The 9 crystals that contain zinc in this table are compared by volume per atom, shear modulus and bulk modulus. The calculations used PET-MAD-S 1.6+D3(BJ) and were run in UPET.

```json
[
  {"crystal": "Zn2Cd2TeSe2S (P3)", "volume per atom (Å³)": 25.7, "shear modulus (GPa)": 19.1, "bulk modulus (GPa)": 54.66},
  {"crystal": "Zn2PBr (R3m)", "volume per atom (Å³)": 23.0, "shear modulus (GPa)": 21.0, "bulk modulus (GPa)": 40.50},
  {"crystal": "Mg3ZnF8 (Immm)", "volume per atom (Å³)": 10.9, "shear modulus (GPa)": 57.0, "bulk modulus (GPa)": 108.87},
  {"crystal": "Zn4HgTe5 (Imm2)", "volume per atom (Å³)": 29.2, "shear modulus (GPa)": 21.3, "bulk modulus (GPa)": 47.60},
  {"crystal": "Zn2NCl (P3m1)", "volume per atom (Å³)": 16.1, "shear modulus (GPa)": 32.5, "bulk modulus (GPa)": 58.80},
  {"crystal": "Zn6Te5S (Cm)", "volume per atom (Å³)": 26.4, "shear modulus (GPa)": 25.6, "bulk modulus (GPa)": 52.67},
  {"crystal": "MgZn4Se4S (Imm2)", "volume per atom (Å³)": 22.3, "shear modulus (GPa)": 27.9, "bulk modulus (GPa)": 62.89},
  {"crystal": "BaZnPF (P4/nmm)", "volume per atom (Å³)": 19.9, "shear modulus (GPa)": 35.2, "bulk modulus (GPa)": 59.37},
  {"crystal": "Zn3HgTe2Se2 (Pmm2)", "volume per atom (Å³)": 26.7, "shear modulus (GPa)": 22.7, "bulk modulus (GPa)": 52.54}
]
```

Crystals with a larger volume per atom tend to have a lower bulk modulus. Compare Zn6Te5S (volume per atom 26.4 Å³, bulk modulus 52.67 GPa) with Zn2PBr (volume per atom 23.0 Å³, bulk modulus 40.50 GPa). The volume per atom is larger for Zn6Te5S, but the bulk modulus is higher, contrary to the tendency. Among the 4 crystals that contain tellurium, the volume per atom averages 27.0 Å³, and among the others it averages 18.4 Å³.